# Calculated estimated Vickers hardness, Debye temperature, density and Poisson's ratio of crystals that contain indium

SevenNet was used with SevenNet-l3i5 to calculate the estimated Vickers hardness, Debye temperature, density and Poisson's ratio of 8 crystals that contain indium. The table gives the results.

| crystal | structure | estimated Vickers hardness (GPa) | elastic Debye temperature (K) | density (g/cm³) | Poisson's ratio |
|---|---|---|---|---|---|
| In3AsP2 | P3m1 | 4 | 270 | 4.85 | 0.27 |
| Ga2In3Sb3As2 | Cm | 3 | 191 | 5.36 | 0.32 |
| AlGa3In2As6 | P3m1 | 4 | 265 | 4.92 | 0.29 |
| InP | zinc blende | 6 | 318 | 4.59 | 0.26 |
| Ga2InP3 | P6_3mc | 5 | 334 | 4.22 | 0.27 |
| InAs | zinc blende | 3 | 216 | 5.31 | 0.31 |
| AlGaIn2Sb4 | P-4m2 | 2 | 177 | 5.09 | 0.32 |
| InSb | zinc blende | 2 | 150 | 5.36 | 0.36 |

One element moves down a group in the series InP 4.59 g/cm³, InAs 5.31 g/cm³, InSb 5.36 g/cm³. The density goes up every time. Where the density is higher, the Debye temperature is mostly lower. Check Ga2In3Sb3As2 and AlGaIn2Sb4 for yourself. Ga2In3Sb3As2 has the higher density (5.36 g/cm³, against 5.09 g/cm³ for AlGaIn2Sb4), yet its Debye temperature (191 K) is higher than that of AlGaIn2Sb4 (177 K). The crystals that contain phosphorus number 3. They have a mean density of 4.55 g/cm³. For the rest it is 5.21 g/cm³.